Calculated maximum atomic spin moment and formation energy for crystals that contain nickel

We calculated maximum atomic spin moment and formation energy for 9 crystals that contain nickel with PBEsol in GPAW, and the results are collected in the table below. The mean atomic mass in the table is not a calculated result. It follows directly from the formula. Whether all of these crystals can be made is not something these calculations reveal, and some of them have only been described on paper.

\begin{tabular}{lrrrr}
\hline
crystal & structure & max. spin moment of an atom (μB) & formation energy (eV/atom) & mean atomic mass (u) \\
\hline
Co4NiPt2 & C2/m & 1.775 & 0.01 & 97.80 \\
HfFeCoNi & Pmm2 & 2.552 & -0.15 & 87.99 \\
MnFe2Ni7Pd2 & Pmm2 & 3.229 & -0.06 & 65.86 \\
Co2NiCu2 & Immm & 1.580 & 0.10 & 60.73 \\
CoNi4 & I4/m & 1.731 & 0.00 & 58.74 \\
MnFeNi2 & Imm2 & 2.132 & 0.00 & 57.04 \\
LaInNi2O6 & R3 & 0.348 & -1.66 & 46.71 \\
YNiO3 & R-3c & 0.344 & -2.24 & 39.12 \\
FeNiO2 & P4/mmm & 3.669 & -0.67 & 36.63 \\
\hline
\end{tabular}

FeNiO2 comes out on top for maximum atomic spin moment with 3.669 μB, while YNiO3 sits at the bottom with 0.344 μB. Knowing the mean atomic mass of a crystal here tells you little about its maximum atomic spin moment. If we split the table, the 4 crystals that contain iron come to 2.896 μB on average for maximum atomic spin moment, and the remaining ones to 1.156 μB.